A look at maximum shift of a host atom and maximum gap near the Fermi level in point defects in crystals that contain oxygen

The following table brings together 12 point defects in crystals that contain oxygen, with maximum shift of a host atom and maximum gap near the Fermi level for each, as calculated with PBEsol in the unnamed program.

| crystal | crystal structure | defect | max. shift of a host atom (Å) | max. gap near the Fermi level (eV) |
|---|---|---|---|---|
| In2O3 | R3m | O vacancy (site 2 of 3), cell of 34 atoms | 0.828 | 0.8 |
| In2Ag3BiO6 | C2/m | Bi interstitial, cell of 37 atoms | 1.464 | 0.9 |
| SnO2 | Pbcn | Sn vacancy, cell of 47 atoms | 0.242 | 0.9 |
| ZrTiO4 | Pmma | O interstitial, cell of 49 atoms | 0.456 | 1.4 |
| ScZn3GaO6 | R3m | Ga-on-Zn antisite (site 3 of 3), cell of 33 atoms | 0.098 | 1.4 |
| ZrHfSi2O8 | C2/m | O vacancy (site 4 of 4), cell of 35 atoms | 0.277 | 1.6 |
| AlGaO3 | Cc | Ga interstitial, cell of 31 atoms | 0.138 | 2.2 |
| Si3GeO8 | C2 | Si vacancy (site 2 of 2), cell of 23 atoms | 0.521 | 2.7 |
| AlPO4 | I-4 | P-on-Al antisite, −1% biaxial strain in the (001) plane, cell of 48 atoms | 0.260 | 2.9 |
| PbSO3 | P2_1/m | Li interstitial, cell of 41 atoms | 0.443 | 3.2 |
| ZrO2 | P4_2/mnm | O interstitial, cell of 25 atoms | 0.506 | 3.6 |
| LaAlO3 | R-3c | La-on-Al antisite, cell of 40 atoms | 0.398 | 4.2 |

- In this set of crystals, the maximum gap near the Fermi level does not appear to depend in any clear way on the maximum shift of a host atom.
- The O vacancy in In2O3 has the smallest maximum gap near the Fermi level in the table (0.8 eV), and the La-on-Al antisite in LaAlO3 the largest (4.2 eV).
- A mean maximum gap near the Fermi level of 3.1 eV for the 3 crystals that contain aluminium stands against 1.8 eV for all the others.